### Band gap and effective electron mass of single layers

Calculations with WC in FLEUR MaX-R8.1 provide the band gap and effective electron mass of the 11 single layers shown in the table below. The crystal structures had been relaxed beforehand with PBEsol.

<table>
<tr><th>crystal</th><th>band gap (eV)</th><th>electron mass (mₑ)</th></tr>
<tr><td>HfO2</td><td>4.910</td><td>1.404</td></tr>
<tr><td>Sc2Te2Se</td><td>0.564</td><td>0.507</td></tr>
<tr><td>HfS2</td><td>1.092</td><td>0.395</td></tr>
<tr><td>HfSe2</td><td>0.419</td><td>0.297</td></tr>
<tr><td>ScSbS3</td><td>1.343</td><td>0.277</td></tr>
<tr><td>GaInS2</td><td>1.992</td><td>0.215</td></tr>
<tr><td>ScSbSe3</td><td>1.092</td><td>0.187</td></tr>
<tr><td>GaInSe2</td><td>1.617</td><td>0.155</td></tr>
<tr><td>SrBiTe2F</td><td>0.846</td><td>0.132</td></tr>
<tr><td>PbTe</td><td>0.688</td><td>0.122</td></tr>
<tr><td>SrBiS2F</td><td>0.785</td><td>0.102</td></tr>
</table>

The effective electron mass is largest for HfO2, at 1.404 mₑ, and smallest for SrBiS2F, at 0.102 mₑ. Comparing the band gap with the effective electron mass across the table reveals no consistent pattern.